Computed shear modulus and mean nearest-neighbour distance for crystals that contain iodine

The table below lists the shear modulus and mean nearest-neighbour distance of 9 crystals that contain iodine, which I calculated with SevenNet-l3i5 in SevenNet.

```
crystal     structure  shear modulus (GPa)  mean nearest-neighbour distance (Å)
Au2C3I           R-3m                34.61                               2.0928
ScCu2IN2        I-4m2                28.65                               2.1744
Mg2SnPI3       P4/mmm                24.95                               2.9275
Cu2ICl         Pmc2_1                12.45                               2.4337
MgZnPI             Pc                11.94                               2.4827
Mg2PI             R3m                11.60                               2.5460
CsPbIF2        P4/mmm                11.46                               2.8835
CuAgHgI4         P222                 5.86                               2.7043
Cs2TiI3Br3        R3m                 3.00                               2.9478
```

Of the crystals in the table, Au2C3I has the highest shear modulus (34.61 GPa) and Cs2TiI3Br3 the lowest (3.00 GPa). There is a general tendency for the shear modulus to be lower when the mean nearest-neighbour distance is larger. For Mg2SnPI3 and Mg2PI, the trend is reversed: Mg2SnPI3 has the larger mean nearest-neighbour distance of the two (2.9275 Å and 2.5460 Å), but the shear modulus of Mg2SnPI3 (24.95 GPa) is higher than that of Mg2PI (11.60 GPa). A similar mean nearest-neighbour distance does not imply a similar shear modulus, as Mg2SnPI3 and Cs2TiI3Br3 show: their mean nearest-neighbour distances are 2.9275 Å and 2.9478 Å, their shear moduli 24.95 GPa and 3.00 GPa.